## Calculated formation energy and maximum atomic spin moment for crystals with the spinel structure that contain sulfur

Here we compare 8 crystals with the spinel structure that contain sulfur. We calculate their formation energy and maximum atomic spin moment with PBE, using GPAW. Unlike the other columns, the mean atomic mass is not a calculated result but follows from the formula.

\begin{tabular}{lrrr}
\hline
crystal & mean atomic mass (u) & formation energy (eV/atom) & max. spin moment of an atom (μB) \\
\hline
LiMn2S4 & 35.01 & -0.7539 & 2.48 \\
Cr2HgS4 & 61.83 & -0.6020 & 2.74 \\
Cr2CdS4 & 49.23 & -0.7301 & 2.75 \\
CaCr2S4 & 38.90 & -1.0298 & 2.79 \\
In2FeS4 & 59.10 & -0.4700 & 3.17 \\
Sc2FeS4 & 39.14 & -1.4295 & 3.18 \\
Mn2CdS4 & 50.08 & -0.5447 & 3.66 \\
MnCr2S4 & 41.02 & -0.7105 & 4.08 \\
\hline
\end{tabular}

Knowing the maximum atomic spin moment of a crystal in this table tells us little about its formation energy.